### Calculated Young's modulus, minimum direct gap and mean nearest-neighbour distance of crystals of space group P6_3mc

Using r2SCAN in the unnamed code, we calculate the Young's modulus, minimum direct gap and mean nearest-neighbour distance for each of 8 crystals of space group P6_3mc. The table shows the values.

| crystal | Young's modulus (GPa) | minimum direct gap (eV) | mean nearest-neighbour distance (Å) |
|---|---|---|---|
| HgZnTe2 | 47.48 | 0.4 | 2.698 |
| AlGaInSb3 | 70.76 | 0.1 | 2.696 |
| CdS | 46.64 | 1.6 | 2.545 |
| ZnHgSe2 | 52.55 | 0.3 | 2.509 |
| Ga2InAs3 | 96.26 | 0.3 | 2.486 |
| Zn2CdS3 | 70.58 | 2.0 | 2.364 |
| ZnO | 113.96 | 1.2 | 1.971 |
| AlGaInN3 | 228.79 | 1.3 | 1.943 |

- In most cases, a larger mean nearest-neighbour distance goes with a lower Young's modulus.
- AlGaInSb3 and ZnHgSe2 go against this tendency. The mean nearest-neighbour distance of AlGaInSb3 is larger (2.696 Å against 2.509 Å), yet its Young's modulus is higher (70.76 GPa against 52.55 GPa).
- The 3 crystals that contain indium have a mean Young's modulus of 131.94 GPa, the others one of 66.24 GPa.
- The mean nearest-neighbour distance of ZnO is 1.971 Å and that of AlGaInN3 is 1.943 Å, almost the same, yet the Young's modulus differs clearly, 113.96 GPa against 228.79 GPa.
- The Young's modulus is highest for AlGaInN3, at 228.79 GPa, and lowest for CdS, at 46.64 GPa.